Here 12 films with (100) faces are compared by their work function and density of states near the Fermi level, each value calculated with PBE as implemented in PySCF 2.15.1. These values were computed on structures relaxed beforehand with PBEsol.

| crystal | crystal structure | film | work function (eV) | DOS within 0.2 eV of the Fermi level (states/eV per atom) |
|---|---|---|---|---|
| PtSi(100) | – | 11 Å, Si at the surface | 5.0 | 0.276 |
| WMoSi4(100) | C2/m | 11.7 Å | 4.6 | 0.400 |
| Re2SiGe(100) | P2_1 | 9.6 Å | 4.5 | 0.672 |
| In3Bi2Sb(100) | – | 8 Å, Bi at the surface | 4.4 | 0.501 |
| Ag3Sb(100) | Pmmn | 4.8 Å | 4.3 | 0.190 |
| Tl2SnPbTe4(100) | – | 7 Å, Tl at the surface | 4.3 | 0.715 |
| TaW(100) | Cmmm | 6.4 Å | 4.0 | 1.538 |
| WMo(100) | Cmmm | 6.3 Å | 4.0 | 1.220 |
| TaMo(100) | Cmmm | 8.0 Å | 3.9 | 1.092 |
| WMo5(100) | P2/m | 8.2 Å | 3.6 | 0.743 |
| LiZr(100) | P4/nmm | 7.5 Å | 3.1 | 0.938 |
| Cs2SnPbTe4(100) | – | 7 Å, Cs at the surface | 1.4 | 0.740 |

Next, set work function against density of states near the Fermi level. On the whole, the crystals with a larger work function are those with a lower density of states near the Fermi level. Against the tendency, TaW(100) combines a larger work function than Cs2SnPbTe4(100) (4.0 eV against 1.4 eV) with a density of states near the Fermi level that is higher (1.538 states/eV per atom against 0.740 states/eV per atom). Averaged over the 3 crystals that contain silicon, the work function comes to 4.7 eV, compared with 3.7 eV for the rest. Reading down the column, PtSi(100) has the largest work function, 5.0 eV, and Cs2SnPbTe4(100) the smallest, 1.4 eV.